## Computed maximum atomic spin moment and gap between filled and empty levels for point defects in crystals that contain lithium

We calculate maximum atomic spin moment and gap between filled and empty levels for 8 point defects in crystals that contain lithium with LDA, running SIESTA, and list the results below. Before these calculations, another method, PBEsol, relaxes the crystal structures.

| crystal | crystal structure | defect | max. spin moment of an atom (μB) | gap between filled and empty levels (eV) |
|---|---|---|---|---|
| SrLi4Se2Br2 | P4/mmm | Sb-doped, cell of 36 atoms | 0.64 | 0.1 |
| LiH | R-3m | H vacancy, −2.4% biaxial strain in the (111) plane, cell of 53 atoms | 0.09 | 0.3 |
| BaLiP | P-62m | C-doped, cell of 27 atoms | 0.65 | 0.0 |
| Li2S | antifluorite | H interstitial, cell of 49 atoms | 0.40 | 0.6 |
| Li2TaNbO6 | R3 | Nb vacancy, cell of 39 atoms | 0.93 | 0.0 |
| Li8TiO6 | P6_3cm | F interstitial, cell of 31 atoms | 0.47 | 1.0 |
| Li3TaO4 | C2/c | P-doped, cell of 32 atoms | 0.56 | 0.0 |
| LiNbO3 | R3c | Nb vacancy, cell of 39 atoms | 0.98 | 0.0 |

The maximum atomic spin moment and the gap between filled and empty levels tend to move in opposite directions: a larger maximum atomic spin moment usually comes with a smaller gap between filled and empty levels. Compare the F interstitial in Li8TiO6 with the H vacancy in LiH: the maximum atomic spin moment of the F interstitial in Li8TiO6 is larger (0.47 μB against 0.09 μB), and still its gap between filled and empty levels is larger, at 1.0 eV against 0.3 eV.